Table of band gap on the k-point mesh and maximum atomic spin moment for crystals that contain iron

VASP 6.6.1 calculations with r2SCAN gave the band gap on the k-point mesh and maximum atomic spin moment of the 20 crystals that contain iron tabulated below. Before these calculations, each structure was relaxed with PBE+U. Zero stands for any gap under 0.1 eV.

| crystal | structure | gap on the k-point mesh (eV) | max. spin moment of an atom (μB) |
|---|---|---|---|
| Fe2MoO4 | Imma | 0.0 | 3.84 |
| Fe3Co3B4O12 | R3 | 0.8 | 3.60 |
| MgCrFeO4 | C2/c | 1.2 | 4.13 |
| ScIn2Fe3O9 | Cmc2_1 | 0.8 | 4.04 |
| ZnTl2FeF7 | Imma | 2.2 | 4.27 |
| Cd2FeSiO5 | P4/nmm | 0.0 | 3.67 |
| FePtSn2O6 | Cmmm | 0.0 | 3.69 |
| FeCo2WO6 | P1 | 0.0 | 3.96 |
| Mn3Fe9O16 | Pmm2 | 0.0 | 4.41 |
| Zn7Fe2CoO10 | P1 | 0.0 | 3.73 |
| Li2FeCuF7 | Imma | 0.3 | 4.28 |
| TlFeMo2O8 | P-3m1 | 2.0 | 4.18 |
| Li5Mn5Fe2O12 | C2 | 0.0 | 4.23 |
| Fe4Bi2O9 | P2_1/c | 1.6 | 4.09 |
| Sr2FeGe2O7 | P-42_1m | 0.3 | 3.60 |
| Na4MgFe3F12 | Im-3m | 0.7 | 3.71 |
| FeGe2Pb2O7 | P-42_1m | 0.1 | 3.60 |
| K9TiFe2F18 | P-3m1 | 0.0 | 4.03 |
| Mn4Fe3SnO12 | Im-3 | 0.0 | 4.00 |
| Ta2FePb3O9 | Cm | 0.8 | 3.66 |

Crystals that contain manganese (3 in the table) average 4.21 μB in maximum atomic spin moment, the remaining ones 3.89 μB. Across these crystals, band gap on the k-point mesh and maximum atomic spin moment vary without a clear connection.